## Computed band gap, mean nearest-neighbour distance and formation energy for crystals of space group R3m

Calculations with TPSS, run in VASP, supply the band gap, mean nearest-neighbour distance and formation energy of the 7 crystals of space group R3m in the table.

\begin{tabular}{lrrr}
\hline
crystal & band gap (eV) & mean nearest-neighbour distance (Å) & formation energy (eV/atom) \\
\hline
Cd2SnPb2Te5 & 0.00 & 3.1249 & -0.336 \\
SiSn3 & 0.00 & 2.6852 & 0.124 \\
SiPb3 & 0.00 & 2.7972 & 0.500 \\
Tl3AsSe3 & 0.57 & 2.7564 & -0.327 \\
Tl3AsS3 & 1.00 & 2.6152 & -0.312 \\
Tl3AsO3 & 1.36 & 2.1463 & -0.834 \\
SiC3 & 1.49 & 1.6503 & 0.363 \\
\hline
\end{tabular}

A larger mean nearest-neighbour distance usually goes with a smaller band gap, although the trend is not strict. Compare Tl3AsSe3 with SiSn3: the mean nearest-neighbour distance of Tl3AsSe3, 2.7564 Å, exceeds that of SiSn3, 2.6852 Å, yet the band gap of Tl3AsSe3, 0.57 eV, is larger than the 0.00 eV of SiSn3.